**A table of work function and density of states near the Fermi level for films that contain molybdenum**

For 11 films that contain molybdenum, the work function and density of states near the Fermi level were calculated with r2SCAN+rVV10 in VASP, and the table gathers the results. Before these calculations, the crystal structures were relaxed with r2SCAN.

| crystal | crystal structure | film | work function (eV) | DOS within 0.2 eV of the Fermi level (states/eV per atom) |
|---|---|---|---|---|
| Ti2Mo3(100) | C2/m | 6.3 Å | 3.48 | 1.2 |
| TiMoN(110) | I4_1md | 7.4 Å | 3.57 | 0.8 |
| Nb2Mo3(100) | C2/m | 6.5 Å | 4.11 | 1.1 |
| TaWMo(100) | Fmm2 | 7.9 Å | 4.18 | 0.9 |
| WMo2(0001) | CdI2 type | 13.6 Å | 4.21 | 0.8 |
| WMoSi3Ge(010) | Amm2 | 9.1 Å | 4.36 | 0.4 |
| MoP(11-20) | WC type | 8.0 Å | 4.60 | 0.9 |
| LiMoC2(11-20) | R-3m | 9.2 Å | 4.65 | 0.4 |
| MoSiC2(11-20) | P3m1 | 7.7 Å | 4.65 | 0.5 |
| Ta2W2Mo(010) | Cm | 9.0 Å | 4.83 | 0.7 |
| MoO2(001) | Fd-3m | 6.1 Å | 5.10 | 0.4 |

As a rule, though not without exceptions, the density of states near the Fermi level is lower where the work function is larger. Ta2W2Mo(010) and WMoSi3Ge(010) do not fit the pattern. The work function of Ta2W2Mo(010), 4.83 eV, is larger than that of WMoSi3Ge(010), 4.36 eV, but its density of states near the Fermi level is higher: 0.7 states/eV per atom versus 0.4 states/eV per atom. The same holds for TaWMo(100) compared with TiMoN(110). Although TaWMo(100) has a larger work function (4.18 eV versus 3.57 eV), its density of states near the Fermi level of 0.9 states/eV per atom is higher than the value of 0.8 states/eV per atom for TiMoN(110). The work function of MoP(11-20) is 4.60 eV, almost that of MoSiC2(11-20), 4.65 eV. Their densities of states near the Fermi level, 0.9 states/eV per atom and 0.5 states/eV per atom, are clearly apart. Ti2Mo3(100) has the smallest work function in the set, 3.48 eV, while that of MoO2(001) is the largest, at 5.10 eV.